### A table of volume per atom and Young's modulus for crystals that contain chlorine

Using PET-OMat-S in UPET, we obtained the volume per atom and Young's modulus of 15 crystals that contain chlorine. The table shows them. The mean atomic mass is not a calculated result. It follows from the formula.

```
crystal       structure  mean atomic mass (u)  volume per atom (Å³)  Young's modulus (GPa)
Rb2Sn4Br5Cl5         Cm                  76.4                33.947                      9
NaHgCl2          P4/mmm                  73.6                25.974                     14
ZrBrCl           P4/nmm                  68.9                23.961                     91
Cu3Ag2BrCl4         R3m                  62.8                22.845                     24
Ca10As5Br4Cl       R-3m                  56.5                28.600                     45
Ca6As3BrCl2        P31m                  51.3                31.085                     23
Cu6HS2Cl             C2                  48.2                14.366                     47
Na2Cu3AgCl6        P31m                  46.4                23.656                     19
Co2PCl            P-4m2                  46.1                14.745                     76
Ni4HCl             P2/m                  45.2                12.112                     82
Al2Ga2P3Cl3          C2                  39.3                20.756                     69
NaCl          rock salt                  29.2                23.085                     37
VCrCl2F6          Fm-3m                  28.8                13.243                     55
Li5BrCl4           R-3m                  25.6                17.787                     47
NaLiCl2          P4/mmm                  25.2                20.401                     42
```

In most cases, a larger volume per atom goes with a lower Young's modulus. Compare ZrBrCl with Cu6HS2Cl. The volume per atom of ZrBrCl is larger, at 23.961 Å³ against 14.366 Å³. But its Young's modulus is higher, at 91 GPa against 47 GPa. The results do not establish that all these crystals can be prepared. A number of them are known only in theory.